Consider 8 platinum-doped crystals. For each of them, density of states near the Fermi level, change in volume per atom and distance to the site's neighbours were calculated with r2SCAN+SOC, using the unnamed code, and the results are collected in the table.

| crystal | crystal structure | defect | DOS within 0.4 eV of the Fermi level (states/eV per atom) | change in volume (%) | mean distance to neighbours (Å) |
|---|---|---|---|---|---|
| AlCo2Si2 | P-3m1 | Pt-doped, cell of 30 atoms | 0.3 | 2.269 | 2.56 |
| Ta2Si | I4/mcm | Pt-doped, cell of 24 atoms | 0.5 | 1.393 | 2.65 |
| WSi2 | I4/mmm | Pt-doped, cell of 48 atoms | 0.1 | 0.481 | 2.65 |
| NbN | WC type | Pt-doped, cell of 36 atoms | 0.1 | 0.470 | 2.41 |
| VIr | P4/mmm | Pt-doped, cell of 32 atoms | 1.0 | 0.178 | 2.71 |
| W | bcc | Pt-doped, cell of 32 atoms | 0.5 | -0.068 | 2.78 |
| Nb3Au2 | I4/mmm | Pt-doped, cell of 25 atoms | 0.7 | -0.339 | 3.02 |
| CuAu | P4/mmm | Pt-doped, cell of 32 atoms | 0.3 | -0.468 | 2.71 |

Next, set change in volume per atom against distance to the site's neighbours. On the whole, the crystals with a larger change in volume per atom are those with a smaller distance to the site's neighbours. Against the tendency, Pt-doped Ta2Si combines a larger change in volume per atom than Pt-doped NbN (1.393 % against 0.470 %) with a distance to the site's neighbours that is larger (2.65 Å against 2.41 Å). Of all entries, Pt-doped Nb3Au2 shows the largest distance to the site's neighbours (3.02 Å), while Pt-doped NbN shows the smallest (2.41 Å).